Crystals that contain lead: maximum zone-centre phonon frequency without LO shift and minimum direct gap

This table holds calculated maximum zone-centre phonon frequency without LO shift and minimum direct gap for 12 crystals that contain lead. The method was PBE, and the program SIESTA.

| crystal | max. phonon at Γ, no LO shift (cm⁻¹) | minimum direct gap (eV) |
|---|---|---|
| SrTi2PbO6 (Fm-3m) | 784 | 1.85 |
| BaHf2PbO6 (Pmm2) | 713 | 3.51 |
| La2SnPbO6 (R-3) | 556 | 3.02 |
| SnPbBi2O6 (R-3) | 549 | 1.58 |
| PbClF (P4/nmm) | 291 | 3.44 |
| PbF2 (fluorite) | 264 | 4.47 |
| ZnPbSeS (Pmm2) | 234 | 1.53 |
| ZnPb2Se2S (I-4m2) | 230 | 1.11 |
| ZnPbTeSe (P3m1) | 210 | 1.15 |
| HgPbTe2 (R3m) | 126 | 0.79 |
| Pb2TeSe (P3m1) | 120 | 1.07 |
| SnPbTe2 (R-3m) | 106 | 0.51 |

- The data show that a larger minimum direct gap is usually found alongside a higher maximum zone-centre phonon frequency without LO shift.
- SrTi2PbO6 and PbF2 do not follow the tendency. The maximum zone-centre phonon frequency without LO shift is 784 cm⁻¹ for SrTi2PbO6 and 264 cm⁻¹ for PbF2, so higher for SrTi2PbO6, while the minimum direct gap of SrTi2PbO6 (1.85 eV) is smaller than that of PbF2 (4.47 eV).
- The mean minimum direct gap is 0.88 eV among the 4 crystals that contain tellurium and 2.56 eV among the remainder.
- Among these crystals the minimum direct gap is largest for PbF2 (4.47 eV) and smallest for SnPbTe2 (0.51 eV).

Whether each of these crystals can actually be prepared is not established by such calculations. Some are known only as computed structures.